This table collects calculated lattice parameter b and estimated Vickers hardness for 17 crystals of space group Pm that contain nitrogen. The calculations used PET-OMat-S and were carried out in UPET. Unlike the other columns, the mean atomic mass follows from the formula alone.

| crystal | b (Å) | estimated Vickers hardness (GPa) | mean atomic mass (u) |
|---|---|---|---|
| Ga2In2As3N | 3.9549 | 4.75 | 75.98 |
| AlGa2As2N | 3.7494 | 7.13 | 55.05 |
| AlIn7AsN7 | 3.5416 | 6.81 | 62.73 |
| Al3InP2N2 | 3.5243 | 8.45 | 35.72 |
| Al3GaP2N2 | 3.4982 | 10.01 | 30.08 |
| GaIn3N4 | 3.4824 | 9.53 | 58.78 |
| AlIn3N4 | 3.4451 | 9.92 | 53.43 |
| AlGa2BP2N2 | 3.3626 | 12.12 | 33.40 |
| SiGeSn4N8 | 3.2978 | 5.96 | 49.12 |
| Al3Ga3In2N8 | 3.2605 | 13.88 | 39.49 |
| Ge2SnN4 | 3.2186 | 8.41 | 45.71 |
| Si2GeSn3N8 | 3.2075 | 7.93 | 42.64 |
| Si3Sn3N8 | 3.1674 | 8.59 | 39.46 |
| Ge5SnN8 | 3.1654 | 10.35 | 42.42 |
| Si3GeSn2N8 | 3.1149 | 9.29 | 36.17 |
| AlGaB2N4 | 2.8886 | 19.20 | 21.79 |
| B4PN3 | 2.6913 | 36.31 | 14.53 |

In general, a higher mean atomic mass goes with a lower estimated Vickers hardness in this table. Compare GaIn3N4 and Si2GeSn3N8: the mean atomic mass is 58.78 u for GaIn3N4 and 42.64 u for Si2GeSn3N8, so GaIn3N4 has the higher mean atomic mass. Its estimated Vickers hardness is nevertheless higher, at 9.53 GPa against 7.93 GPa.